### Overview of crystals that contain palladium with calculated volume per atom, density of states near the Fermi level and maximum zone-centre phonon frequency without LO shift

Below are 11 crystals that contain palladium, each with its volume per atom, density of states near the Fermi level and maximum zone-centre phonon frequency without LO shift as calculated with r2SCAN in GPAW 26.7.0.

```
crystal  structure  volume per atom (Å³)  DOS within 0.2 eV of the Fermi level (states/eV per atom)  max. phonon at Γ, no LO shift (cm⁻¹)
PdTe     rock salt                  21.6                                                       0.57                                   136
LiPd2As    Heusler                  14.2                                                       0.49                                   350
PdSn     NiAs type                  20.2                                                       0.46                                   208
PdSe     NiAs type                  18.5                                                       0.46                                   178
PdTe2    CdI2 type                  24.9                                                       0.46                                   178
Al2CdPd    Heusler                  16.2                                                       0.46                                   214
LiPdSn2    Heusler                  19.1                                                       0.44                                   264
CaPd2P2     I4/mmm                  16.8                                                       0.35                                   452
LiPd     CsCl type                  13.1                                                       0.29                                   384
HgPd        P4/mmm                  17.7                                                       0.27                                   156
LiIn2Pd    Heusler                  17.6                                                       0.25                                   311
```

In general, the volume per atom falls as the maximum zone-centre phonon frequency without LO shift rises, although not in every case. PdSn departs from this tendency: its maximum zone-centre phonon frequency without LO shift is higher than that of HgPd (208 cm⁻¹ against 156 cm⁻¹), yet its volume per atom is larger (20.2 Å³ against 17.7 Å³). A further exception is CaPd2P2. Compared with LiPd2As, it shows a higher maximum zone-centre phonon frequency without LO shift (452 cm⁻¹ versus 350 cm⁻¹) but a volume per atom that is larger (16.8 Å³ versus 14.2 Å³). For the 4 crystals that contain lithium, the mean maximum zone-centre phonon frequency without LO shift comes to 327 cm⁻¹. The remaining crystals average 217 cm⁻¹.